Here are 6 crystals that contain selenium. Their effective hole mass and band gap were calculated with revTPSS in VASP. Relaxation was done separately, with PBEsol.

```
crystal     structure  hole mass (mₑ)  band gap (eV)
Pb5Te2Se2S        R3m           0.127          0.431
HgPb3Te3Se        R3m           0.207          0.657
LaInTeSe          R3m           0.231          0.491
Mg3HgTe3Se        R3m           0.243          1.020
LiYSe2           R-3m           0.609          1.487
HgPbTeSe          R3m           0.723          0.345
```

Sorting by the band gap does not sort the effective hole mass in any clear way.